Here are 10 crystals that contain phosphorus with their Grüneisen parameter and linear thermal expansion coefficient at 300 K. Every value was computed with PET-OMAD-S, and the runs were done in UPET.

<table>
<tr><th>crystal</th><th>Grüneisen parameter at 300 K</th><th>linear thermal expansion at 300 K (×10⁻⁶/K)</th></tr>
<tr><td>Al4AsP3 (P-4m2)</td><td>0.452</td><td>3.2</td></tr>
<tr><td>Al2BP3 (Imm2)</td><td>0.545</td><td>3.4</td></tr>
<tr><td>Ga3SbAsP (Cm)</td><td>0.654</td><td>5.8</td></tr>
<tr><td>Ga3AsP2 (I-4m2)</td><td>0.669</td><td>5.4</td></tr>
<tr><td>La2AsP (P4/mmm)</td><td>0.897</td><td>5.9</td></tr>
<tr><td>BaSr3Li4P4 (C2/m)</td><td>0.984</td><td>12.9</td></tr>
<tr><td>NbAsP (Cm)</td><td>1.181</td><td>6.6</td></tr>
<tr><td>Ta4AsP3 (C2)</td><td>1.514</td><td>6.0</td></tr>
<tr><td>Ca6AsP2I3 (C2/m)</td><td>1.611</td><td>22.8</td></tr>
<tr><td>Ca2PBr (R-3m)</td><td>1.654</td><td>22.9</td></tr>
</table>

The largest linear thermal expansion coefficient at 300 K belongs to Ca2PBr and the smallest linear thermal expansion coefficient at 300 K to Al4AsP3, with 22.9 ×10⁻⁶/K and 3.2 ×10⁻⁶/K respectively. The linear thermal expansion coefficient at 300 K and the Grüneisen parameter follow each other fairly well. A larger linear thermal expansion coefficient at 300 K usually means a larger Grüneisen parameter. Not every crystal fits, though. BaSr3Li4P4 has a linear thermal expansion coefficient at 300 K of 12.9 ×10⁻⁶/K against 6.0 ×10⁻⁶/K for Ta4AsP3, but its Grüneisen parameter, at 0.984, is smaller than the 1.514 of Ta4AsP3. Take La2AsP and Ta4AsP3. Their linear thermal expansion coefficient at 300 K is almost the same, 5.9 ×10⁻⁶/K and 6.0 ×10⁻⁶/K, but the Grüneisen parameter comes out clearly different, 0.897 and 1.514. Keep in mind that these calculations say nothing about whether every crystal here can be made. Some are known only on paper.